The table lists maximum zone-centre phonon frequency without LO shift and elastic constant C44 for 15 crystals that contain bismuth. All values were calculated with PBEsol in VASP 6.6.1.

| crystal | max. phonon at Γ, no LO shift (cm⁻¹) | C44 (GPa) |
|---|---|---|
| Al4Bi3As (P-4m2) | 321 | 31 |
| Si3Bi4 (P-43m) | 325 | 22 |
| GaInBiAs (R3m) | 231 | 20 |
| CaPb2Bi2 (P-3m1) | 118 | 2 |
| Al3GaBiAs3 (R3m) | 360 | 28 |
| LuBi (rock salt) | 119 | 22 |
| Na3Bi (P6_3/mmc) | 185 | 7 |
| SrAl2Bi2 (P6_3/mmc) | 382 | 23 |
| K3Bi (Fm-3m) | 112 | 14 |
| LiPd2Bi (P4/mmm) | 379 | 31 |
| NbSiBi (P4/nmm) | 364 | 102 |
| K5Sr2Bi3 (I4/mmm) | 127 | 10 |
| NiPdBi2 (P-3m1) | 204 | 48 |
| In2BiAs (P-4m2) | 190 | 21 |
| AgBiSe2 (R-3m) | 155 | 24 |

The elastic constant C44 ranges from 2 GPa for CaPb2Bi2 to 102 GPa for NbSiBi. As a rule, the elastic constant C44 is higher in crystals whose maximum zone-centre phonon frequency without LO shift is higher. The tendency does not hold for every pair. For SrAl2Bi2, the maximum zone-centre phonon frequency without LO shift is higher than for NiPdBi2 (382 cm⁻¹ and 204 cm⁻¹), but the elastic constant C44 is lower (23 GPa and 48 GPa). For Al3GaBiAs3 the maximum zone-centre phonon frequency without LO shift is 360 cm⁻¹, and for NbSiBi it is 364 cm⁻¹. These are close. The elastic constant C44 is 28 GPa and 102 GPa, which is a clear difference.